The table lists the mean nearest-neighbour distance, ionisation energy, surface energy and band gap of 17 films with (110) faces that contain oxygen. All values were calculated with r2SCAN in VASP.

| crystal | crystal structure | film | mean nearest-neighbour distance (Å) | ionisation energy (eV) | surface energy (J/m²) | band gap (eV) |
|---|---|---|---|---|---|---|
| Si2N2O(110) | Cmc2_1 | 14.2 Å | 1.6522 | 6.93 | 2.1 | 4.3 |
| HfSiO4(110) | I4_1/amd | 7.0 Å | 1.7147 | 8.20 | 1.5 | 4.9 |
| YAsO4(110) | I4_1/amd | 7.5 Å | 1.7959 | 7.89 | 1.0 | 4.2 |
| BiVO4(110) | I4_1/amd | 7.7 Å | 1.8180 | 7.72 | 0.6 | 2.4 |
| Nb2O5(110) | C2/m | 11.0 Å | 1.8401 | 6.97 | 0.7 | 2.8 |
| Ta2O5(110) | C2/c | 9.1 Å | 1.8881 | 6.86 | 1.1 | 3.5 |
| BaO2(110) | I4/mmm | 16.0 Å | 1.8892 | 3.34 | 0.5 | 2.7 |
| BaWO4(110) | I4_1/amd | 8.5 Å | 1.9354 | 7.37 | 0.4 | 4.7 |
| Zn2CdO3(110) | Cmc2_1 | 10.1 Å | 1.9722 | 5.81 | 1.1 | 1.1 |
| HfO2(110) | I4_1/amd | 7.0 Å | 1.9776 | 6.17 | 2.0 | 4.0 |
| HfSnO4(110) | I4_1md | 9.7 Å | 2.0080 | 8.15 | 1.5 | 3.0 |
| Zn3SO2(110) | Cmc2_1 | 15.3 Å | 2.0153 | 6.58 | 0.7 | 2.1 |
| LiInO2(110) | I4_1/amd | 4.6 Å | 2.0242 | 5.17 | 1.8 | 1.4 |
| Ag4WO4(110) | I4/mmm | 9.9 Å | 2.0859 | 4.91 | 0.5 | 1.1 |
| CdO(110) | zinc blende | 5.4 Å | 2.1218 | 5.66 | 0.9 | 1.0 |
| Ba2YTaO6(110) | Fm-3m | 11.9 Å | 2.1560 | 5.39 | 1.5 | 2.8 |
| PaYO4(110) | I4_1/amd | 7.5 Å | 2.1892 | 5.13 | 1.4 | 3.3 |

A trend links the two properties. When the mean nearest-neighbour distance is larger, the ionisation energy is usually lower. An exception is HfSnO4(110). Its mean nearest-neighbour distance of 2.0080 Å is larger than the 1.6522 Å of Si2N2O(110). Its ionisation energy of 8.15 eV is higher than the 6.93 eV of Si2N2O(110). Likewise, Zn3SO2(110) has a larger mean nearest-neighbour distance than BaO2(110) (2.0153 Å vs. 1.8892 Å) but a higher ionisation energy (6.58 eV vs. 3.34 eV). Ta2O5(110) and BaO2(110) have nearly the same mean nearest-neighbour distance, 1.8881 Å and 1.8892 Å. Their ionisation energies differ clearly: 6.86 eV and 3.34 eV. For ionisation energy, HfSiO4(110) stands at the top with 8.20 eV. BaO2(110) stands at the bottom with 3.34 eV.